This table gives calculated band gaps for 11 crystals that contain boron. The calculations used HSE06 and were run in VASP. Structural relaxation preceded the calculations and was carried out with rev-vdW-DF2. Values of the mean atomic mass come from the chemical formula alone and are not outputs of the calculations.

```
crystal            mean atomic mass (u)  band gap (eV)
AlBPN (P3m1)                      20.69          0.000
Al3B5N8 (Pmm2)                    15.44          4.868
Al3B5P8 (Pmm2)                    23.92          1.240
Al3B5As8 (Pmm2)                   45.90          1.092
AlBP2 (P-62m)                     24.93          0.000
Al3B5N8 (Pm)                      15.44          3.567
BSb (P-6m2)                       66.28          0.283
ScBSb2 (Pmma)                     74.82          0.000
AlBN2 (P-62m)                     16.45          3.760
ScB2N3 (P6_3/mcm)                 18.10          2.069
AlInBN3 (P3m1)                    32.44          0.696
```

As a rule, though with some exceptions, the band gap is smaller for crystals whose mean atomic mass is higher. The tendency does not hold for Al3B5As8 and AlBPN: Al3B5As8 has the higher mean atomic mass of the two, 45.90 u against 20.69 u, but its band gap, 1.092 eV, is larger than that of AlBPN, 0.000 eV. A further exception is BSb, whose mean atomic mass of 66.28 u is higher than the 24.93 u of AlBP2, yet whose band gap of 0.283 eV is larger than that of AlBP2 (0.000 eV). In the series Al3B5N8 (Pmm2) 4.868 eV, Al3B5P8 1.240 eV, Al3B5As8 1.092 eV, where one element is replaced by the next one down in the same group, the band gap falls at each step. Averaged over the 6 crystals that contain nitrogen, the band gap is 2.493 eV. The remaining crystals give a mean of 0.523 eV.